The following table gives transverse speed of sound, volume per atom and Young's modulus for 13 crystals of four elements, as calculated by the unnamed code at the PBEsol level.

```
crystal,structure,transverse speed of sound (km/s),volume per atom (Å³),Young's modulus (GPa)
MgZnIn4O8,F-43m,3.07,12.74,157.02
TiNbAlMo,F-43m,2.71,16.00,137.59
In2Cu2SeS3,C2,2.23,21.53,68.39
TiNbWSi6,P2,4.80,13.80,360.39
LiInCo4Se8,F-43m,2.28,18.99,85.11
TiNbRuMo,F-43m,3.26,15.23,257.42
Ti4Ni3PtGe4,P-43m,3.26,15.30,210.22
TaWSi2Ge2,P4mm,3.83,14.60,372.01
ZrHfTi2Si8,Amm2,4.46,15.01,258.18
YSc2AlN4,I4/mmm,5.44,11.42,342.12
Ti3Ta3SiGe2,P-62m,3.04,15.75,238.93
HfTiPb2O6,P4/mmm,3.15,13.05,239.71
KLi2AsO4,I-42m,3.18,12.35,82.09
```

Among the crystals listed, volume per atom is largest for In2Cu2SeS3 and smallest for YSc2AlN4, with 21.53 Å³ and 11.42 Å³ respectively. A larger volume per atom mostly goes with a lower transverse speed of sound. The tendency does not hold for ZrHfTi2Si8 compared with MgZnIn4O8. Although ZrHfTi2Si8 has the larger volume per atom (15.01 Å³, against 12.74 Å³ for MgZnIn4O8), its transverse speed of sound of 4.46 km/s is higher than the 3.07 km/s of MgZnIn4O8. Crystals that contain indium (3 entries) have a mean volume per atom of 17.75 Å³, the others one of 14.25 Å³.